# Crystals that contain lithium and their calculated band gaps

We consider 8 crystals that contain lithium. Their band gaps, given in the table, are results of PBEsol calculations carried out in GPAW with local orbitals. The geometries were not optimized anew: they had been relaxed beforehand with r2SCAN. The mean atomic mass in the table is not a result of the calculations. It follows directly from the chemical formula.

<table>
<tr><th>crystal</th><th>structure</th><th>band gap (eV)</th><th>mean atomic mass (u)</th></tr>
<tr><td>LiGa2CuSe4</td><td>I-4</td><td>0.88</td><td>65.7</td></tr>
<tr><td>Li2MgSnSe3S</td><td>Pc</td><td>1.97</td><td>53.2</td></tr>
<tr><td>Li2AlInSeS3</td><td>P1</td><td>2.61</td><td>41.4</td></tr>
<tr><td>Li2MgSnSe4</td><td>Pc</td><td>1.85</td><td>59.1</td></tr>
<tr><td>LiMgPdSn</td><td>F-43m</td><td>0.00</td><td>64.1</td></tr>
<tr><td>LiAuSb</td><td>P4/nmm</td><td>0.00</td><td>108.6</td></tr>
<tr><td>Li2MgSnS4</td><td>Pc</td><td>2.50</td><td>35.6</td></tr>
<tr><td>Li2Al2SeS3</td><td>C2</td><td>3.53</td><td>30.4</td></tr>
</table>

In most cases, the crystals whose mean atomic mass is higher are those whose band gap is smaller. One exception is LiGa2CuSe4. Its mean atomic mass of 65.7 u exceeds the 64.1 u of LiMgPdSn, while its band gap, at 0.88 eV, is larger than that of LiMgPdSn, at 0.00 eV. If we separate the 4 crystals that contain sulfur from the rest, we find a mean band gap of 2.65 eV for them and of 0.68 eV for the others.

Measured band gaps are usually larger than those calculated with PBEsol.